Here we collect gap between filled and empty levels and outward shift of the neighbours of 8 point defects in crystals that contain cadmium, each value calculated with PBEsol using the unnamed code.

| crystal | crystal structure | defect | gap between filled and empty levels (eV) | mean outward shift of neighbours (Å) |
|---|---|---|---|---|
| ZnCdTe2 | P3m1 | Te vacancy (site 3 of 6), cell of 35 atoms | 0.70 | -0.434 |
| Cd2TeSe | C222 | Cd-on-Te antisite, −3.6% biaxial strain in the (110) plane, cell of 32 atoms | 0.57 | -0.153 |
| BeCdGe2As4 | I-4 | As-on-Cd antisite, cell of 32 atoms | 0.00 | 0.032 |
| CdHClO | P6_3mc | H vacancy, cell of 31 atoms | 0.14 | 0.095 |
| Zn3CdHg3Te7 | R3m | Hg-on-Zn antisite (site 3 of 3), cell of 42 atoms | 0.00 | 0.146 |
| Zn2CdHgS4 | Cm | Hg-on-Cd antisite, +1% biaxial strain in the (10-10) plane, cell of 32 atoms | 0.57 | 0.016 |
| CdSn4Se5 | I4/m | Cd-on-Se antisite (next to 2 Cd and 4 Sn), cell of 30 atoms | 0.00 | 0.011 |
| Zn2Cd3Se2S3 | R3m | S vacancy (next to 4 Cd), cell of 29 atoms | 0.85 | -0.424 |

Among these crystals, the Hg-on-Zn antisite in Zn3CdHg3Te7 shows the largest outward shift of the neighbours (0.146 Å), while the Te vacancy in ZnCdTe2 shows the smallest (-0.434 Å). We see a general tendency for a larger outward shift of the neighbours to go with a smaller gap between filled and empty levels. The H vacancy in CdHClO and the Cd-on-Se antisite in CdSn4Se5 do not fit the tendency. With the larger outward shift of the neighbours (0.095 Å against 0.011 Å), the H vacancy in CdHClO still has the larger gap between filled and empty levels (0.14 eV against 0.00 eV).